**Calculated band gap and formation energy for crystals that contain oxygen**

Values of band gap and formation energy for 18 crystals that contain oxygen are given below. They were computed with CP2K using PBE+D3. The mean atomic mass listed for each crystal follows directly from its formula.

```
crystal	structure	mean atomic mass (u)	band gap (eV)	formation energy (eV/atom)
Si3GeO8	P2/m	23.7	3.4	-2.3741
P4S3O3	C2	26.8	2.0	-0.7685
SrCO3	Pnma	29.5	4.5	-2.3077
MgZnO2	Cmmm	30.4	1.9	-1.9958
SnCO4	P2_1	32.5	1.5	-1.0986
La2Si3O9	P6_3/m	36.1	4.6	-3.0548
AlGa2InO6	Cm	37.7	1.7	-1.9655
GeSnO4	C2	42.6	2.3	-1.3019
ZnCuSn2O6	R3	46.2	0.0	-1.2287
RbInCu2O4	Amm2	48.9	0.0	-0.7208
NaInO	P4/mmm	51.3	0.0	-0.9873
CuSnO2	P4mm	53.6	0.0	-0.7351
MgCd5O6	Cm	56.9	0.2	-1.2885
Lu2GaInO6	R3	63.0	2.5	-2.6076
Li4Te6CO	P-62m	68.4	0.0	-0.2265
AgBiO3	R-3	73.0	0.0	-0.5787
Sr6GeSnO2	P4/mmm	74.9	0.0	-1.4982
CdHgO2	P3m1	86.2	0.0	-0.6300
```

The largest value of formation energy belongs to Li4Te6CO (-0.2265 eV/atom), the smallest to La2Si3O9 (-3.0548 eV/atom). The data show a general tendency for band gap to fall as formation energy rises. P4S3O3 and Sr6GeSnO2 do not follow this tendency. The formation energy of P4S3O3 is higher (-0.7685 eV/atom vs. -1.4982 eV/atom), yet its band gap is larger than that of Sr6GeSnO2 (2.0 eV vs. 0.0 eV). With formation energy values of -1.3019 eV/atom and -1.2885 eV/atom, GeSnO4 and MgCd5O6 are close in formation energy. Their band gap differs clearly: 2.3 eV against 0.2 eV.